**The mean nearest-neighbour distance and minimum direct gap of crystals that contain antimony from calculation**

We calculated the mean nearest-neighbour distance and minimum direct gap of 14 crystals that contain antimony with PBE+D3, using SIESTA 5.4.2, and collected the results in the table below. Values of the mean atomic mass were taken from the formula of each crystal rather than from the calculations.

```
crystal	structure	mean atomic mass (u)	mean nearest-neighbour distance (Å)	minimum direct gap (eV)
BiSb3Te3Se3	R3m	119.4	2.987	0.203
BaCaMg4Sb4	P2/m	76.2	2.960	1.008
Sb2TeSe2	R-3m	105.8	2.927	0.207
Sb2S3	R-3m	67.9	2.747	0.210
GaAlSb2	P-4m2	85.1	2.684	0.491
Li3Sb	P6_3/mmc	35.6	2.664	1.947
Al2SbAs	P3m1	62.7	2.555	0.583
AlGaSbAs	P3m1	73.3	2.545	0.280
AlGa4SbAs4	I-4m2	72.7	2.510	0.291
Ga3SbAsP	Imm2	72.8	2.492	0.180
Al3SbAsP	Imm2	51.4	2.486	1.199
Al4SbAsP2	P-42m	45.8	2.456	0.581
Ag3SbO3	R3c	70.5	2.113	1.966
B6Sb	R-3m	26.7	1.832	2.504
```

The calculations placed BiSb3Te3Se3 at the top of the range in mean nearest-neighbour distance, with 2.987 Å, and B6Sb at the bottom, with 1.832 Å. A larger mean nearest-neighbour distance was, as a rule, accompanied by a higher mean atomic mass. The comparison of Li3Sb with Ag3SbO3 ran counter to this: a mean nearest-neighbour distance of 2.664 Å against 2.113 Å came with a mean atomic mass of 35.6 u against 70.5 u, so the mean atomic mass of Li3Sb was lower. The trend was likewise not followed by Sb2S3 relative to AlGaSbAs. The mean nearest-neighbour distance was 2.747 Å for Sb2S3 and 2.545 Å for AlGaSbAs, while the mean atomic mass was 67.9 u for Sb2S3 and 73.3 u for AlGaSbAs, so a larger mean nearest-neighbour distance was paired with a mean atomic mass that was lower. The crystals BiSb3Te3Se3 and BaCaMg4Sb4 had nearly the same mean nearest-neighbour distance (2.987 Å and 2.960 Å) but clearly different values of mean atomic mass (119.4 u and 76.2 u).